Here we give the defect formation energy and maximum shift of a host atom of 21 titanium vacancies. The values come from r2SCAN calculations in the unnamed plane-wave code.

\begin{tabular}{lrrrr}
\hline
crystal & crystal structure & defect & defect formation energy (eV) & max. shift of a host atom (Å) \\
\hline
NaTiO2 & R3m & Ti vacancy, cell of 27 atoms & 0.961 & 0.491 \\
Zr2HfTi2N5 & C2/m & Ti vacancy, cell of 29 atoms & 2.230 & 0.167 \\
ZrHf3Ti2N6 & C2/m & Ti vacancy, cell of 23 atoms & 2.477 & 0.118 \\
Ti3Ta3Cu2Ru4 & P-3m1 & Ti vacancy (8-fold site), cell of 35 atoms & 2.545 & 0.096 \\
TiS3 & – & Ti vacancy, sheet, cell of 31 atoms & 2.599 & 0.724 \\
Ti2InN & P6\_3/mmc & Ti vacancy, cell of 31 atoms & 2.690 & 0.095 \\
Ti3O & P-31c & Ti vacancy, cell of 47 atoms & 2.996 & 0.094 \\
TiPtSi & Pnma & Ti vacancy, cell of 23 atoms & 3.114 & 0.117 \\
TiNb3N4 & P-6m2 & Ti vacancy, cell of 31 atoms & 3.160 & 0.127 \\
HfTi7Si8 & Pm & Ti vacancy (site 2 of 7), cell of 31 atoms & 3.390 & 0.121 \\
ZrTiSi2 & Pmc2\_1 & Ti vacancy, cell of 31 atoms & 3.478 & 0.061 \\
TiNi5 & F-43m & Ti vacancy, cell of 23 atoms & 3.926 & 0.066 \\
Ti3CN2 & C2/m & Ti vacancy (site 2 of 4), cell of 35 atoms & 4.721 & 0.125 \\
HfTi2WO8 & Cmm2 & Ti vacancy (site 1 of 2), cell of 23 atoms & 4.805 & 0.348 \\
TiNbB2 & Amm2 & Ti vacancy, cell of 27 atoms & 5.143 & 0.092 \\
Ti2NbWO8 & Pm & Ti vacancy (site 1 of 2), cell of 23 atoms & 5.223 & 0.266 \\
TiNbAl2Ru4 & R-3m & Ti vacancy, cell of 31 atoms & 5.425 & 0.032 \\
Ti3SeS5 & – & Ti vacancy (next to 6 S), sheet, cell of 26 atoms & 6.249 & 1.387 \\
Ti2SiGeO8 & Immm & Ti vacancy, cell of 35 atoms & 15.123 & 0.274 \\
BaSrTi2O6 & R3m & Ti vacancy (site 1 of 2), cell of 39 atoms & 16.002 & 0.172 \\
Y2Ti2O7 & Fd-3m & Ti vacancy, cell of 43 atoms & 16.069 & 0.305 \\
\hline
\end{tabular}

We see no clear link between the defect formation energy and the maximum shift of a host atom in these data. The Ti vacancy in Ti3SeS5 has the largest maximum shift of a host atom in the table, 1.387 Å. The Ti vacancy in TiNbAl2Ru4 has the smallest, 0.032 Å.